The 8 point defects in crystals that contain nitrogen in this table are compared by change in volume per atom, substitution energy and density of states near the Fermi level. The calculations used PBEsol and were run in the unnamed plane-wave code.

| crystal | crystal structure | defect | change in volume (%) | substitution energy (eV) | DOS within 0.4 eV of the Fermi level (states/eV per atom) |
|---|---|---|---|---|---|
| Ti2InN | P6_3/mmc | B-doped, cell of 32 atoms | 1.7 | 2.52 | 0.5 |
| Ti2N | I4_1/amd | Zr-doped, cell of 30 atoms | 1.6 | 0.42 | 0.5 |
| MoN | P6_3/mmc | Au-doped, cell of 32 atoms | 1.9 | 5.63 | 0.4 |
| Hf8CN4 | R-3m | W-doped, cell of 52 atoms | -0.7 | 2.04 | 0.4 |
| HfMoCN | P3m1 | Ti-doped, cell of 36 atoms | -1.0 | -0.24 | 0.4 |
| Hf4TiC2N3 | R3m | Zr-doped, cell of 30 atoms | 0.3 | 0.19 | 0.3 |
| Sc3GeN2 | P6_3/mmc | As-doped, cell of 36 atoms | 3.7 | 3.57 | 0.2 |
| TaNb4N5 | P-6m2 | W-doped, cell of 40 atoms | -0.3 | 1.43 | 0.1 |

Au-doped MoN has the highest substitution energy in the table (5.63 eV). The lowest substitution energy is found for Ti-doped HfMoCN (-0.24 eV). As a rule, a larger change in volume per atom goes with a higher substitution energy, though not in every case. Compare Zr-doped Ti2N (change in volume per atom 1.6 %, substitution energy 0.42 eV) with W-doped Hf8CN4 (change in volume per atom -0.7 %, substitution energy 2.04 eV). The change in volume per atom is larger for Zr-doped Ti2N, but the substitution energy is lower, contrary to the tendency. Averaged over the 3 crystals that contain carbon, the substitution energy is 0.66 eV, compared with 2.71 eV for the rest.